For 8 films that contain oxygen we ran r2SCAN calculations in VASP. The table shows the resulting ionisation energy, minimum direct gap and mean nearest-neighbour distance.

```
crystal          crystal structure                    film  ionisation energy (eV)  minimum direct gap (eV)  mean nearest-neighbour distance (Å)
TiO2(100)                   rutile                   4.6 Å                     8.3                     3.64                               1.8217
CdGeO3(11-20)                 R-3c                   7.9 Å                     6.8                     1.50                               1.9284
InGaZnO4(11-20)                R3m                   8.3 Å                     6.2                     2.00                               1.9463
Au2O3(010)                    Fdd2                   9.6 Å                     6.7                     0.48                               1.9762
NaSbO2(110)                   C2/c                   9.2 Å                     4.2                     2.21                               2.0492
Mg5ZnO6(010)                  Cmmm                  12.7 Å                     4.5                     4.14                               2.0923
MgZnO2(001)                      –  8 Å, Zn at the surface                     5.0                     3.25                               2.0977
CsAuO(100)                    Cmcm                  11.6 Å                     2.9                     1.60                               2.3138
```

On the whole, a higher ionisation energy goes with a smaller mean nearest-neighbour distance in this table. Expect some exceptions. Compare MgZnO2(001) with NaSbO2(110): MgZnO2(001) has a higher ionisation energy (5.0 eV versus 4.2 eV), and still its mean nearest-neighbour distance of 2.0977 Å is larger than the 2.0492 Å of NaSbO2(110).